The table below lists the band gap and effective electron mass of 10 crystals of space group C2, all calculated with GLLB-SC in GPAW 26.7.0. The geometries used here come from an earlier relaxation with PBEsol.

```
crystal,band gap (eV),electron mass (mₑ)
Sc2Cu2SeS3,2.655,0.997
Hf3Si3N8,3.576,0.694
SiGeO4,7.636,0.654
Si2SnO6,6.426,0.645
SiO2,10.295,0.642
HfSnSe2S2,2.088,0.586
BiSbTe3,0.346,0.517
BiSbS3,1.685,0.356
BiSbSe3,1.001,0.245
Zn2BeHgTe4,1.673,0.113
```

On the whole, a larger band gap goes along with a larger effective electron mass in this set. One pair that goes against the trend is SiO2 and Sc2Cu2SeS3. The band gap is 10.295 eV for SiO2 and 2.655 eV for Sc2Cu2SeS3, while the effective electron mass is 0.642 mₑ and 0.997 mₑ, so the effective electron mass of SiO2 is smaller despite its larger band gap.